**Results table: density, volume per atom and formation energy of crystals that contain palladium**

Below are 17 crystals that contain palladium with their density, volume per atom and formation energy, as calculated using GPAW with PBEsol. Mean atomic masses were derived from the formulas, not obtained from the calculations.

```
crystal        structure  density (g/cm³)  mean atomic mass (u)  volume per atom (Å³)  formation energy (eV/atom)
Ni3Pd3Si2Ge          P-6              9.1                  69.3                 12.64                       -0.63
Pd2Ge           P6_3/mmc             10.8                  95.2                 14.62                       -0.44
PdPbS2              Imma              7.3                  94.4                 21.44                       -0.43
Pd3Pt2IrGe3           Pm             13.7                 124.4                 15.06                       -0.41
CuPd2Sn           P2_1/m             10.8                  98.8                 15.16                       -0.40
PdPtTe2Se2          P3m1              9.2                 119.1                 21.55                       -0.38
PdMoS4              Imma              4.8                  55.1                 19.09                       -0.36
Pd3Pt3Sb2          I-4m2             14.8                 143.5                 16.15                       -0.33
PdSe2               Pa-3              7.5                  88.1                 19.43                       -0.29
ZnPdP4                Pc              4.9                  49.3                 16.75                       -0.25
Co2Pd2Si5Ge         P4mm              6.9                  54.4                 13.02                       -0.25
CuAgPdSn              Pm             10.4                  99.1                 15.89                       -0.20
AuPd               Fd-3m             15.8                 151.7                 15.92                       -0.05
Fe2CoPd             Pmmm              9.4                  69.3                 12.19                        0.04
InNi2Au2Pd2Ge       P3m1             12.3                 114.0                 15.34                        0.06
NiAuPdSb            P3m1             10.9                 121.0                 18.45                        0.08
Co2Pd          CdI2 type             10.3                  74.8                 12.08                        0.08
```

Density ranges from 4.8 g/cm³ for PdMoS4 up to 15.8 g/cm³ for AuPd. As a general tendency, a higher mean atomic mass goes with a higher density in this table. Against the tendency, PdPtTe2Se2 shows a higher mean atomic mass than Pd2Ge (119.1 u vs. 95.2 u), while its density is lower (9.2 g/cm³ vs. 10.8 g/cm³). Why is PdPtTe2Se2 less dense than Pd2Ge when its atoms are heavier? Each atom takes up more room, 21.55 Å³ against 14.62 Å³, and that accounts for it. Of the crystals in the table, 3 contain gold. Their mean density is 13.0 g/cm³, compared with 9.3 g/cm³ for the remainder.